Calculated surface energy and band gap for films that contain selenium

These 10 films that contain selenium are listed with their surface energy and band gap, which we calculated with PBE in GPAW 26.7.0.

| crystal | crystal structure | film | surface energy (J/m²) | band gap (eV) |
|---|---|---|---|---|
| MgZnSe2(11-20) | R3m | 6.2 Å | 0.4 | 2.250 |
| AlGaSe3(010) | Cc | 10.3 Å | 0.3 | 1.717 |
| BaSeS(010) | Cc | 9.8 Å | 0.5 | 1.267 |
| Hg5Te3Se2(100) | Imm2 | 4.6 Å | 0.1 | 1.237 |
| Sn2SeS(100) | Pmn2_1 | 4.1 Å | 0.2 | 0.885 |
| InCuSe2(100) | Pmn2_1 | 4.1 Å | 0.2 | 0.506 |
| Cs2Ni3Se4(110) | Fmmm | 8.1 Å | 0.6 | 0.000 |
| FeSe(10-10) | wurtzite | 10.1 Å | -0.4 | 0.000 |
| AgSe(110) | zinc blende | 19.0 Å | 0.2 | 0.000 |
| Cu3SbSe4(100) | I-42m | 8.6 Å | 0.6 | 0.000 |

Sorting by surface energy does not put the band gap in any recognisable order.